The following table gives 7 sheets that contain germanium together with their energy above the bulk, mean nearest-neighbour distance, minimum direct gap and ionisation energy, as obtained from rev-vdW-DF2 calculations run in VASP 6.6.1.

| crystal | form | energy above the bulk (J/m²) | mean nearest-neighbour distance (Å) | minimum direct gap (eV) | ionisation energy (eV) |
|---|---|---|---|---|---|
| Ge2BrN | single layer | 0.3 | 2.177 | 1.2 | 5.55 |
| Al2Ge2S5 | single layer | 0.3 | 2.515 | 1.1 | 5.63 |
| Sc2Ge2S5 | single layer | 0.3 | 2.598 | 1.1 | 6.24 |
| Ge4TeSe3 | single layer | 0.4 | 2.577 | 1.0 | 4.59 |
| Ge2Sb2Se5 | single layer | 0.3 | 2.807 | 0.7 | 5.47 |
| La2GeBr2 | single layer | 0.2 | 3.070 | 0.5 | 4.89 |
| Ge2Sb2S5 | 2 layers | 0.3 | 2.689 | 0.5 | 5.57 |

The mean nearest-neighbour distance ranges from 2.177 Å for Ge2BrN up to 3.070 Å for La2GeBr2. As a rule, though not without exceptions, the crystals whose minimum direct gap is larger have a smaller mean nearest-neighbour distance. One exception is worth pointing out: Sc2Ge2S5 has a larger minimum direct gap than Ge4TeSe3 (1.1 eV against 1.0 eV), but its mean nearest-neighbour distance is larger, 2.598 Å compared with 2.577 Å.